Table: mean nearest-neighbour distance and minimum direct gap for crystals of space group Pnma

This table gives the mean nearest-neighbour distance and minimum direct gap for 9 crystals of space group Pnma. The values come from calculations with r2SCAN, done in VASP 6.6.1. A note on the mass column. No calculation is needed for it. It comes from the chemical formula alone.

| crystal | mean atomic mass (u) | mean nearest-neighbour distance (Å) | minimum direct gap (eV) |
|---|---|---|---|
| NaMgF3 | 20.86 | 2.0319 | 8.137 |
| Al2SiO5 | 20.26 | 1.6771 | 6.139 |
| Cs2ZnBr4 | 92.97 | 2.7767 | 4.532 |
| KNaTe | 63.23 | 3.2640 | 2.660 |
| BaCeO3 | 65.09 | 2.3377 | 2.462 |
| FeSb2S4 | 61.09 | 2.3653 | 0.975 |
| Sr2Sn | 97.98 | 3.3832 | 0.514 |
| Sc2Se3 | 65.37 | 2.7548 | 0.506 |
| NaCdSb | 85.72 | 2.9950 | 0.403 |

A rough rule holds in this set. A larger mean nearest-neighbour distance tends to come with a higher mean atomic mass. Treat it as a tendency only. The trend does not hold for every pair. Compare KNaTe with Cs2ZnBr4. The mean nearest-neighbour distance of KNaTe is 3.2640 Å, that of Cs2ZnBr4 is 2.7767 Å. But the mean atomic mass of KNaTe is lower, at 63.23 u against 92.97 u. Which crystal has the largest mean nearest-neighbour distance? It is Sr2Sn, at 3.3832 Å. The smallest belongs to Al2SiO5, at 1.6771 Å.